The mean nearest-neighbour distance and maximum zone-centre phonon frequency without LO shift of 8 crystals that contain sulfur were calculated with optPBE-vdW in VASP 6.6.1, and the results are collected in the following table. The mean atomic mass in the table is not a result of the calculations but follows directly from the formula.

| crystal | structure | mean nearest-neighbour distance (Å) | mean atomic mass (u) | max. phonon at Γ, no LO shift (cm⁻¹) |
|---|---|---|---|---|
| Be2Hg3Se4S | I-4m2 | 2.48 | 97 | 486 |
| PbS2 | Fd-3m | 2.73 | 90 | 256 |
| TaS2 | R3m | 2.49 | 82 | 386 |
| Cu2HgGeS4 | I-42m | 2.35 | 66 | 341 |
| Au2C2SN2O | Pm | 1.46 | 62 | 2200 |
| AlWS4 | Cmmm | 2.37 | 57 | 423 |
| Zn3Be2Se4S | I-4m2 | 2.35 | 56 | 525 |
| AlS | P6_3/mmc | 2.33 | 30 | 486 |

Of all the crystals in the table, PbS2 has the largest mean nearest-neighbour distance, 2.73 Å, and Au2C2SN2O the smallest, 1.46 Å. There is a general tendency for the maximum zone-centre phonon frequency without LO shift to be lower in crystals whose mean nearest-neighbour distance is larger, even if not every pair follows it. One exception is Be2Hg3Se4S compared with Cu2HgGeS4. Its mean nearest-neighbour distance of 2.48 Å exceeds the 2.35 Å of Cu2HgGeS4, while its maximum zone-centre phonon frequency without LO shift of 486 cm⁻¹ is higher than the 341 cm⁻¹ of Cu2HgGeS4.